**Computed lattice parameter c and volume per atom for a set of crystals with the wurtzite structure**

For 14 crystals with the wurtzite structure, the lattice parameter c and volume per atom were determined by calculation. The method was PET-OMAD-S and the code was UPET.

```
crystal   c (Å)  volume per atom (Å³)
NbN      6.0219                 12.83
CuSe     6.4046                 19.65
WAs      8.7888                 16.87
SiSn     6.9612                 26.88
MgSe     6.7790                 26.15
AgI      7.4768                 33.78
HgSe     7.0960                 28.82
CuCl     6.1829                 18.46
RhTe     8.0544                 23.40
HgTe     7.5629                 34.61
InN      5.7234                 15.53
LiF      4.7914                  9.97
HgS      6.7766                 25.32
NiSe     6.3434                 17.89
```

On the whole, the data show a positive tendency, with a larger volume per atom mostly found alongside a larger lattice parameter c. Comparing WAs with MgSe illustrates a departure from the trend. With a lattice parameter c of 8.7888 Å against 6.7790 Å, WAs might be expected to follow the pattern, yet its volume per atom of 16.87 Å³ is smaller than the 26.15 Å³ found for MgSe. A further exception is found for RhTe and SiSn: RhTe has the larger lattice parameter c of the two (8.0544 Å against 6.9612 Å), yet its volume per atom (23.40 Å³) is smaller than that of SiSn (26.88 Å³). The lattice parameter c grows consistently through HgS 6.7766 Å, HgSe 7.0960 Å, HgTe 7.5629 Å, a sequence in which only one element changes, down a single group. Across the table, the lattice parameter c spans from 4.7914 Å in LiF up to 8.7888 Å in WAs.